Calculated density and volume per atom of crystals of four elements

This data set lists the density and volume per atom of 7 crystals of four elements. All values were calculated with PBE in SIESTA.

| crystal | structure | density (g/cm³) | volume per atom (Å³) |
|---|---|---|---|
| Zr2Hf4NbN7 | C2/m | 10.93 | 11.8 |
| LiNbMoO6 | R3 | 4.41 | 12.2 |
| BaSrZr2O6 | Cmmm | 5.65 | 14.8 |
| Mg2InPO2 | I4/mmm | 4.11 | 15.2 |
| TaNb2VSi4 | Pmm2 | 7.12 | 15.4 |
| Ba2TaBiO6 | P4/mmm | 7.66 | 16.5 |
| GaInAsN | Cm | 5.74 | 19.8 |

There is no discernible trend connecting volume per atom with density in this set. A density in g/cm³ is 1.6605 times the mean atomic mass in u divided by the volume per atom in Å³.